For 9 crystals that contain sulfur, the density, formation energy and volume per atom were calculated with PET-OMAD-S, using UPET 0.3.1, and are collected in the table.

```
crystal,structure,density (g/cm³),formation energy (eV/atom),volume per atom (Å³)
Zn2Hg4Te3SeS2,Pm,7.21,-0.260,28.008
Sn2Pb6Se7S,Imm2,7.75,-0.507,27.667
MgCd5SeS5,P3m1,4.58,-0.749,24.924
Zn3Pb2SeS4,R3m,5.47,-0.544,24.839
Na2BiSbSeS3,Pmm2,4.97,-0.689,23.052
La2CdS4,I-42d,5.43,-1.537,22.636
Sc2GeSe3S,Imm2,4.64,-1.266,22.079
Ba2TiVS6,P-3m1,4.41,-1.587,21.315
Li4CuAg3S4,I-42m,4.58,-0.686,16.405
```

Crystals with a higher density mostly have a larger volume per atom as well. Not all crystals follow this pattern. For La2CdS4, the density is 5.43 g/cm³ and thus higher than the 4.58 g/cm³ of MgCd5SeS5, while the volume per atom of La2CdS4 (22.636 Å³) is smaller than that of MgCd5SeS5 (24.924 Å³). In g/cm³, density equals 1.6605 times the mean atomic mass in u over the volume per atom in Å³. A mean volume per atom of 25.095 Å³ is found for the 6 crystals that contain selenium. For the others, the mean is 20.119 Å³.